Point defects in crystals that contain sulfur compared by maximum shift of a host atom and outward shift of the neighbours

Below are maximum shift of a host atom and outward shift of the neighbours of 14 point defects in crystals that contain sulfur, calculated with PBEsol using the unnamed code.

| crystal | crystal structure | defect | max. shift of a host atom (Å) | mean outward shift of neighbours (Å) |
|---|---|---|---|---|
| ScInCS | P3m1 | In vacancy, cell of 35 atoms | 1.109 | 1.07 |
| Zn7TeSe2S4 | R3m | S vacancy (site 3 of 4), cell of 41 atoms | 0.710 | −0.21 |
| Cd5HgS6 | P3m1 | S vacancy (site 2 of 6), cell of 35 atoms | 0.684 | −0.42 |
| CdHgS2 | R3m | S vacancy (next to 1 Cd and 3 Hg), cell of 27 atoms | 0.662 | −0.34 |
| Sn3Se3S | – | Se-on-Sn antisite (next to 2 S and 2 Se), sheet, cell of 28 atoms | 0.627 | 0.01 |
| Ga3In2P3S3 | Pmm2 | P vacancy (next to 4 Ga), cell of 32 atoms | 0.565 | −0.25 |
| Ni3S4 | Fd-3m | S vacancy, cell of 27 atoms | 0.445 | 0.17 |
| ZnCd5Te5S | P3m1 | S-on-Te antisite (site 2 of 5), cell of 36 atoms | 0.243 | −0.23 |
| Mo4Te6SeS | – | Te vacancy (site 3 of 6), sheet, cell of 23 atoms | 0.230 | −0.02 |
| ReW2MoS8 | – | W vacancy, sheet, cell of 35 atoms | 0.182 | 0.01 |
| Zn2Cd2SeS3 | R3m | Cd vacancy (site 1 of 2), cell of 31 atoms | 0.178 | −0.13 |
| CaLa2S4 | I-42d | S vacancy, cell of 27 atoms | 0.175 | 0.00 |
| Cd4Se3S | Cm | Cd vacancy (site 1 of 4), cell of 31 atoms | 0.163 | −0.15 |
| NbW2S6 | – | S vacancy (next to 2 Nb and 1 W), sheet, cell of 26 atoms | 0.082 | −0.01 |

There is no clear relation between the outward shift of the neighbours and the maximum shift of a host atom in this table. The In vacancy in ScInCS tops the table in maximum shift of a host atom with 1.109 Å, while the S vacancy in NbW2S6 sits at the bottom with 0.082 Å.